Overview of Fermi velocity and density of states near the Fermi level in crystals of three elements

The Fermi velocity and density of states near the Fermi level shown here for 14 crystals of three elements come from PBEsol calculations run in CP2K. Structures used here come from an earlier relaxation with PBE. The mean atomic mass is not a calculated result but follows from the formula.

```
crystal           mean Fermi velocity (×10⁵ m/s)  DOS within 0.2 eV of the Fermi level (states/eV per atom)  mean atomic mass (u)
TaInS2 (P-6m2)                             4.996                                                        0.4                  90.0
CoCuPt2 (P-6m2)                            3.635                                                        1.0                 128.2
TaCrN2 (P-6m2)                             1.921                                                        0.6                  65.2
AlCuPt (P3m1)                              6.848                                                        0.5                  95.2
MgFeO2 (P4/mmm)                            4.071                                                        0.4                  28.0
ZnAgPt2 (P4/mmm)                           8.889                                                        0.3                 140.9
ZrTaN2 (P-6m2)                             3.464                                                        0.5                  75.0
TiTaS2 (Imm2)                              4.153                                                        0.6                  73.2
In2NiSn (P4/mmm)                           7.374                                                        0.5                 101.8
AlNiCu (Imm2)                              6.077                                                        0.5                  49.7
ZnPtSn2 (P-3m1)                            8.730                                                        0.4                 124.5
AlCuAg (Imm2)                             10.876                                                        0.2                  66.1
TiMoSe2 (P-3m1)                            3.582                                                        0.8                  75.4
Ca2ZnPt (Amm2)                             4.962                                                        0.6                  85.2
```

Crystals with a higher density of states near the Fermi level mostly have a lower Fermi velocity. AlCuPt and MgFeO2 go against this tendency. The density of states near the Fermi level of AlCuPt is higher (0.5 states/eV per atom against 0.4 states/eV per atom), but its Fermi velocity is higher (6.848 ×10⁵ m/s against 4.071 ×10⁵ m/s). The 4 crystals that contain tantalum have a mean Fermi velocity of 3.634 ×10⁵ m/s, the others one of 6.504 ×10⁵ m/s.